Band gap, density and volume per atom for a set of crystals that contain yttrium

For 11 crystals that contain yttrium, the table gives band gap, density and volume per atom as calculated with PBE in VASP 6.6.1.

| crystal | structure | band gap (eV) | density (g/cm³) | volume per atom (Å³) |
|---|---|---|---|---|
| YB5C | P4mm | 0.00 | 3.855 | 9.54 |
| YGa3N4 | P-6m2 | 0.00 | 5.616 | 13.09 |
| YAlCo3Si | P-6m2 | 0.00 | 6.263 | 14.17 |
| YRh2ReSi2 | Cmmm | 0.00 | 9.041 | 16.44 |
| YZr2Al3Ni3 | Imm2 | 0.00 | 5.823 | 16.74 |
| GdYO2 | R3m | 0.00 | 6.069 | 19.03 |
| YZnCu | Imm2 | 0.00 | 6.316 | 19.09 |
| YGa3 | Cu3Au type | 0.00 | 6.304 | 19.63 |
| LaYAl2Si2 | Imm2 | 0.00 | 4.326 | 21.62 |
| Sr3YSi8 | R32 | 0.00 | 3.500 | 22.79 |
| Y3InC | Pm-3m | 0.00 | 5.481 | 23.84 |

Here the density says little about the volume per atom. A crystal's density in g/cm³ equals 1.6605 times its mean atomic mass in u over its volume per atom in Å³. At 23.84 Å³, the volume per atom of Y3InC is the largest in the table. At 9.54 Å³, that of YB5C is the smallest. Band gaps from PBE usually lie below experiment. Volumes from PBE tend to be slightly too large, which makes densities slightly too low.